Electron mean free path at 300 K, phonon-limited resistivity at 300 K and electron–phonon coupling constant for a set of crystals that contain aluminium

The electron mean free path at 300 K, phonon-limited resistivity at 300 K and electron–phonon coupling constant given here for 9 crystals that contain aluminium are calculated values (PBEsol, the unnamed code).

| crystal | structure | electron mean free path at 300 K (nm) | resistivity from phonons at 300 K (μΩ cm) | electron–phonon coupling λ |
|---|---|---|---|---|
| AlRu7 | Fm-3m | 3 | 17 | 0.84 |
| Al2NiPt | P4/mmm | 11 | 13 | 0.69 |
| Al6Cu | R-3 | 13 | 6 | 0.47 |
| Al3Cu | Cmmm | 14 | 5 | 0.40 |
| TaAlMoC | P6_3mc | 8 | 18 | 0.35 |
| Al3RhRu2 | Cmmm | 11 | 9 | 0.29 |
| Ti2AlRu3 | P4/mmm | 15 | 10 | 0.27 |
| Ti2AlN | R3m | 8 | 18 | 0.26 |
| ScAl3 | Cu3Au type | 22 | 6 | 0.19 |

A longer electron mean free path at 300 K is mostly accompanied by a lower phonon-limited resistivity at 300 K in this table. An exception is Ti2AlRu3: its electron mean free path at 300 K is longer than that of Al6Cu (15 nm against 13 nm), yet its phonon-limited resistivity at 300 K is higher (10 μΩ cm against 6 μΩ cm).